Below are 10 nitrogen-doped crystals. For each one the distance to the site's neighbours, change in volume per atom and substitution energy were calculated with PBE, using VASP.

| crystal | crystal structure | defect | mean distance to neighbours (Å) | change in volume (%) | substitution energy (eV) |
|---|---|---|---|---|---|
| ZnGaTlO4 | R3m | N-doped, cell of 28 atoms | 1.99 | 0.302 | 4.482 |
| InCu3O2 | R-3m | N-doped, cell of 24 atoms | 1.84 | −1.545 | 2.590 |
| Si5Ge2SnC4 | P3m1 | N-doped, cell of 36 atoms | 2.04 | 0.280 | 0.141 |
| SiC | P6_3mc | N-doped, cell of 48 atoms | 1.93 | −0.415 | −0.031 |
| WO3 | ReO3 type | N-doped, cell of 32 atoms | 1.93 | 0.563 | 4.726 |
| TiO2 | Pbcn | N-doped, cell of 24 atoms | 2.02 | 0.970 | 4.913 |
| TiO | Pm-3m | N-doped, cell of 24 atoms | 1.99 | 0.331 | 3.111 |
| YB2C2 | P4/mbm | N-doped, cell of 30 atoms | 1.54 | −0.090 | 3.423 |
| Si | diamond | N-doped, cell of 54 atoms | 2.06 | −2.179 | 1.529 |
| Si3GeC2 | Cmc2_1 | N-doped, cell of 24 atoms | 1.94 | 0.196 | 0.233 |

N-doped TiO2 has the highest substitution energy in the table, 4.913 eV. The lowest substitution energy belongs to N-doped SiC, with −0.031 eV. The change in volume per atom and the substitution energy mostly rise together. A crystal with a larger change in volume per atom usually has a higher substitution energy. The trend fails for N-doped Si5Ge2SnC4 and N-doped InCu3O2. Their change in volume per atom values are 0.280 % and −1.545 %. Their substitution energy values are 0.141 eV and 2.590 eV. The substitution energy of N-doped Si5Ge2SnC4 is lower, although its change in volume per atom is larger. The mean substitution energy is 0.468 eV for the 4 crystals that contain silicon. For the others it is 3.874 eV.

We treat neutral defects only. Atoms are exchanged with the pure elements, and the energies are given on that basis.